Using GPAW, the lattice parameter b, band gap and formation energy of 13 crystals of space group Amm2 that contain tellurium were calculated with r2SCAN. The results are set out in the table below.

```
crystal,b (Å),band gap (eV),formation energy (eV/atom)
ZnCd3Te3S,8.93,0.439,-0.56
Rb6SbPTe8,11.76,0.679,-0.79
ZnCd3Te2Se2,8.84,0.917,-0.64
CdCu4HgSn2Te8,8.83,0.000,-0.24
CdCu2SnTeSe3,8.41,0.000,-0.39
Mg3ZnTeSe2S,8.43,1.438,-1.17
K6SbPTe8,11.92,0.576,-0.79
ZnCd3Te3Se,8.95,1.101,-0.61
Ga2In6Te7S,11.97,0.168,-0.39
ZnCd3TeSe2S,8.59,0.396,-0.67
ZnCd3Te4,9.10,1.187,-0.55
ZnHg3TeSe2S,8.66,0.000,-0.34
ZnCd3TeSe3,8.62,1.067,-0.71
```

No crystal in the table exceeds Ga2In6Te7S in lattice parameter b, which reaches 11.97 Å there, and none falls below CdCu2SnTeSe3, at 8.41 Å. There is no obvious connection here between band gap and lattice parameter b. Whether all of these crystals can be made is not something calculations of this sort can settle. Some of them exist only on paper.